The table below lists the ionisation energy, minimum direct gap and surface energy of 11 films that contain gallium, calculated with PBEsol in Quantum ESPRESSO.

\begin{tabular}{lrrrrr}
\hline
crystal & crystal structure & film & ionisation energy (eV) & minimum direct gap (eV) & surface energy (J/m²) \\
\hline
GaCuO2(11-20) & P6\_3/mmc & 4.5 Å & 4.77 & 0.7 & 1.14 \\
Ga3SbAsP(11-20) & P3m1 & 6.1 Å & 5.00 & 0.3 & 0.64 \\
GaInSb2(11-20) & P3m1 & 4.5 Å & 5.07 & 1.3 & 0.37 \\
Ga2In3P5(100) & I-4m2 & 6.0 Å & 5.15 & 0.8 & 0.79 \\
Al3Ga2SbAs4(11-20) & R3m & 4.1 Å & 5.38 & 1.7 & 0.56 \\
GaCu2BS4(100) & I-4 & 5.1 Å & 5.61 & 1.3 & 0.92 \\
Ga3InN4(010) & Cm & 6.5 Å & 5.69 & 1.3 & 1.60 \\
GaAlN2(100) & P-4m2 & 14.1 Å & 5.73 & 2.3 & 2.17 \\
AlGa2P2N(11-20) & P3m1 & 3.6 Å & 5.82 & 2.3 & 0.49 \\
AlGaO3(001) & C2/m & 11.1 Å & 6.72 & 1.9 & 1.32 \\
AlGaHgO4(11-20) & R3m & 7.8 Å & 6.74 & 1.3 & 0.45 \\
\hline
\end{tabular}

The ionisation energy of Ga3InN4(010) (5.69 eV) is close to that of GaAlN2(100) (5.73 eV), whereas the minimum direct gap is clearly different, 1.3 eV against 2.3 eV. The data suggest that the minimum direct gap is generally larger in crystals whose ionisation energy is higher. An exception is AlGaHgO4(11-20): its ionisation energy (6.74 eV) is higher than that of GaAlN2(100) (5.73 eV), yet its minimum direct gap (1.3 eV) is smaller than that of GaAlN2(100) (2.3 eV).